### The band gaps of crystals of three elements

The values in the table below are the band gaps of 14 crystals of three elements, calculated with HSE03 using VASP. I should add that the structures used here had already been relaxed with PBEsol. The column with the mean atomic mass needs no calculation, as it is fixed by the formula.

| crystal | band gap (eV) | mean atomic mass (u) |
|---|---|---|
| Cs2WCl6 (Fm-3m) | 0.0 | 74 |
| SrCaF4 (P4/mmm) | 8.8 | 34 |
| Si2GeO6 (C2) | 6.4 | 25 |
| K4ZnP2 (R-3m) | 1.5 | 41 |
| GaInN2 (P3m1) | 1.2 | 53 |
| PrSbTe (P4/nmm) | 0.0 | 130 |
| AlBiO3 (cubic perovskite) | 2.5 | 57 |
| CaHCl (P6_3/mmc) | 4.6 | 26 |
| ScGaO3 (R-3) | 5.7 | 33 |
| SrZrO3 (Imma) | 4.9 | 45 |
| ZnSnO2 (P3m1) | 0.3 | 54 |
| LiCoO2 (R-3m) | 3.9 | 24 |
| Sc2GaN3 (P3m1) | 3.3 | 34 |
| RuOsP4 (P2_1/c) | 1.2 | 69 |

The mean atomic mass tends to move opposite to the band gap, in the sense that crystals whose band gap is larger mostly have a lower mean atomic mass. An example that does not follow the pattern is SrCaF4, whose band gap of 8.8 eV exceeds the 3.9 eV of LiCoO2, while the mean atomic mass of SrCaF4 (34 u) is higher than that of LiCoO2 (24 u).